Notes on crystals of three elements: density and volume per atom

Calculations with PBEsol in VASP give the density and volume per atom of 15 crystals of three elements. The table collects the results.

```
crystal             density (g/cm³)  volume per atom (Å³)
LiBiO3 (P2_1/c)                6.43                13.638
Ru3OsP8 (C2/m)                 7.14                14.364
CaZnCu4 (Cmmm)                 6.65                14.968
KFe2P2 (I4/mmm)                4.06                17.403
Au7Pd2Sn3 (P3m1)              15.06                17.900
Al7InAs8 (P-3m1)               5.01                18.723
Ni3Sn2Bi2 (C2/m)              10.39                18.990
Mg2Tl3As3 (P4mm)               7.98                23.046
Sn2SeS (P2_1/m)                5.85                24.734
Zn2BeTe3 (Imm2)                5.59                25.859
MgCd2Pb (P6_3/mmc)             7.27                26.069
HgCdTe2 (R-3m)                 8.69                27.151
La3YC (Pm-3m)                  5.96                28.867
In5Sb2As3 (C2)                 5.64                30.715
Rb2PtI6 (Fm-3m)                5.41                38.442
```

The volume per atom spans a range from 13.638 Å³ for LiBiO3 to 38.442 Å³ for Rb2PtI6. Here the volume per atom does not follow the density in any clear way. Density can be computed directly. Divide the mean atomic mass in u by the volume per atom in Å³. Then multiply by 1.6605 to obtain g/cm³. Take Ru3OsP8, with a density of 7.14 g/cm³, and MgCd2Pb, with 7.27 g/cm³. The two are close. The volume per atom, at 14.364 Å³ and 26.069 Å³, is not.